**Lattice parameters a of crystals with the fluorite structure**

These 10 crystals with the fluorite structure are listed with their lattice parameters a, which we calculated with PBE in VASP. The mean atomic mass is not a calculated result. It follows directly from the formula.

```
crystal  a (Å)  mean atomic mass (u)
BeH2     3.950                   3.7
GaH2     4.815                  23.9
MnAl2    5.765                  36.3
CoSi2    5.358                  38.4
CdF2     5.491                  50.1
GeSe2    6.640                  76.9
KI2      8.306                  97.6
GeSn2    7.006                 103.3
InPd2    6.207                 109.2
MoTe2    6.679                 117.0
```

KI2 has the largest lattice parameter a in the table, 8.306 Å, while BeH2 has the smallest, 3.950 Å. Sort by lattice parameter a and the mean atomic mass mostly climbs along, though a few crystals step out of line. Take KI2 and InPd2: the lattice parameter a is larger for KI2 (8.306 Å against 6.207 Å), but the mean atomic mass is lower (97.6 u against 109.2 u).